Calculated densities of states near the Fermi level of crystals of space group Ama2

For 6 crystals of space group Ama2, the densities of states near the Fermi level come from calculations with r2SCAN in GPAW. The table collects them. The formula alone gives the mean atomic mass. No calculation was needed for it.

```
crystal  DOS within 0.2 eV of the Fermi level (states/eV per atom)  mean atomic mass (u)
Nb2VNi                                                       1.283                  73.9
TiW3                                                         0.844                 149.8
NbW3                                                         0.629                 161.1
TaW3                                                         0.612                 183.1
AlWMo2                                                       0.431                 100.7
WMo                                                          0.369                 139.9
```

In this table, the mean atomic mass and the density of states near the Fermi level show no clear relation. Nb2VNi has the highest density of states near the Fermi level in the table, 1.283 states/eV per atom. WMo has the lowest, 0.369 states/eV per atom.